For 11 crystals that contain phosphorus I computed the formation energy and elastic constant C12 with MACE-MPA-0 in MACE. The table gives the results.

| crystal | formation energy (eV/atom) | C12 (GPa) |
|---|---|---|
| InB6Sb5P2 (R3m) | 0.2531 | 57.9 |
| In3B2Sb4P (R3m) | 0.2470 | 28.8 |
| SnSbPS6 (R3) | −0.0806 | 45.6 |
| In2SbP (P3m1) | −0.1340 | 41.3 |
| Ga2PN (P-4m2) | −0.2338 | 39.1 |
| Zn2InPN4 (I-4) | −0.2842 | 108.3 |
| Pt3P2Se2 (I2_13) | −0.2897 | 63.6 |
| CaGeBP (P4/nmm) | −0.3199 | 72.5 |
| ZrCoP (half-Heusler) | −0.8488 | 146.6 |
| YSc2Al2P5 (R3m) | −0.9673 | 59.1 |
| KSrNbPO6 (F-43m) | −2.3448 | 123.1 |

In general, where the formation energy is higher, the elastic constant C12 tends to be lower. An exception to this tendency: InB6Sb5P2 has a formation energy of 0.2531 eV/atom, above the −0.2338 eV/atom of Ga2PN, but its elastic constant C12 (57.9 GPa) is higher than that of Ga2PN (39.1 GPa). Split by whether they contain antimony, the crystals give mean elastic constants C12 of 43.4 GPa (the 4 that do) and 87.5 GPa (the rest). The highest elastic constant C12 I found is that of ZrCoP (146.6 GPa). The lowest elastic constant C12 is that of In3B2Sb4P (28.8 GPa).